For 9 films with (11-20) faces that contain germanium, the surface energy relative to the bulk and H2, electron affinity and band gap given below were calculated with PBE using GPAW 26.7.0.

```
crystal	crystal structure	film	surface energy against bulk and H2 (J/m²)	electron affinity (eV)	band gap (eV)
Si5Ge(11-20)	P3m1	7.8 Å, H-capped	0.2	3.489	1.2
Ge3Sn(11-20)	R3m	8.5 Å, H-capped	0.3	3.848	0.7
SiGe3(11-20)	R3m	8.0 Å, H-capped	0.3	3.434	1.1
SiGe5(11-20)	P3m1	4.0 Å, H-capped	0.3	3.091	1.9
SiGe(11-20)	R3m	6.0 Å, H-capped	0.2	3.295	1.5
Si2Ge(11-20)	P3m1	5.9 Å, H-capped	0.2	3.279	1.5
Si3Ge(11-20)	R3m	5.9 Å, H-capped	0.2	3.325	1.5
Ge(11-20)	P6_3/mmc	12.2 Å, H-capped	0.4	3.560	0.9
SiGe2Sn(11-20)	R3m	6.3 Å, H-capped	0.2	3.538	1.2
```

The band gap ranges from 0.7 eV for Ge3Sn(11-20) to 1.9 eV for SiGe5(11-20). A larger electron affinity tends to go with a smaller band gap in this table. For SiGe2Sn(11-20) and SiGe3(11-20), the electron affinity is 3.538 eV and 3.434 eV, and the band gap is 1.2 eV and 1.1 eV. Here the crystal with the larger electron affinity has the larger band gap, against the tendency.